**Worked example: formation energy, density and volume per atom of crystals that contain yttrium**

Using SevenNet 0.13.0 at the SevenNet-0 level, we computed the formation energy, density and volume per atom of 19 crystals that contain yttrium. The table collects these results.

```
crystal      structure  formation energy (eV/atom)  density (g/cm³)  volume per atom (Å³)
YPt               Pnma                       −1.27           10.511                 22.43
YAlPt2P         P4/nmm                       −1.00            9.597                 18.58
YInN2           P4/mmm                       −0.78            6.885                 13.97
YAlGa6N8          C2/m                       −0.40            6.507                 10.31
LuYTi2O6        P4/mmm                       −2.92            6.465                 11.70
Y3TaO7          C222_1                       −3.44            6.161                 13.71
YScInN3           I4mm                       −1.12            6.073                 13.25
LaY4N5            R-3m                       −1.64            6.029                 15.55
La2YAlO6        P4/mmm                       −3.09            5.944                 13.68
YGaO3              R3c                       −2.70            5.852                 11.73
Y2In          P6_3/mmc                       −0.41            5.653                 28.65
YSc3In4O12          R3                       −2.55            5.576                 13.03
Y3O             P6_322                       −1.42            5.104                 23.00
YAlGaN3           P2_1                       −1.14            4.813                 13.09
YSc3ZrHfO10         Cm                       −3.54            4.717                 14.38
YScAl2N4            C2                       −1.38            4.538                 11.15
YAl4N5            I4/m                       −1.13            4.455                  9.95
Y5Si3         P6_3/mcm                       −0.74            4.437                 24.74
Y2Si2O7           C2/m                       −3.26            3.886                 13.44
```

The volume per atom ranges from 9.95 Å³ for YAl4N5 to 28.65 Å³ for Y2In. The formation energy does not follow the volume per atom in any recognisable way in this set. Although YScInN3 and YSc3In4O12 agree closely in volume per atom (13.25 Å³ and 13.03 Å³), the formation energy of YScInN3 is −1.12 eV/atom and that of YSc3In4O12 is −2.55 eV/atom.